# Maximum shift of a host atom and outward shift of the neighbours of point defects in crystals that contain selenium

The table listed the maximum shift of a host atom and outward shift of the neighbours of 13 point defects in crystals that contain selenium, calculated with PBE+D3(BJ) in the unnamed plane-wave code.

```
crystal,crystal structure,defect,max. shift of a host atom (Å),mean outward shift of neighbours (Å)
Hf3Se5S,P3m1,"Se vacancy (site 3 of 5), cell of 62 atoms",0.34,0.3
HfSeS,P3m1,"Se vacancy, +1.5% biaxial strain in the (0001) plane, cell of 26 atoms",0.32,0.3
GeSeS,P-3m1,"S vacancy, cell of 53 atoms",0.27,0.3
GaSe,R3m,"Se-on-Ga antisite (site 1 of 2), +2% biaxial strain in the (0001) plane, cell of 28 atoms",0.47,0.2
VWSeS3,P3m1,"V vacancy, cell of 23 atoms",0.12,0.1
HfSn2Se2S4,P3m1,"Se vacancy (next to 3 Hf), cell of 35 atoms",0.07,0.1
Bi3Se4,R-3m,"Bi-on-Se antisite (3-fold site), cell of 28 atoms",0.15,0.0
Mo4Te3Se4S,P3m1,"S vacancy, cell of 47 atoms",0.08,0.0
Bi3Sb3Te5Se4,Cm,"Bi-on-Te antisite (next to 1 Bi and 2 Sb), cell of 30 atoms",0.19,-0.1
Ga2TeSe,P-6m2,"Se vacancy, cell of 31 atoms",0.47,-0.1
Pt2SnSe6,R-3,"Pt-on-Se antisite, cell of 36 atoms",0.26,-0.1
InSe,R3m,"Se vacancy (site 2 of 2), cell of 27 atoms",0.38,-0.3
Al2TeSe,R3m,"Al vacancy (next to 1 Al and 3 Te), cell of 51 atoms",1.17,-0.7
```

The maximum shift of a host atom ranged from 0.07 Å for the Se vacancy in HfSn2Se2S4 to 1.17 Å for the Al vacancy in Al2TeSe. No clear relation between the maximum shift of a host atom and the outward shift of the neighbours appeared in this table.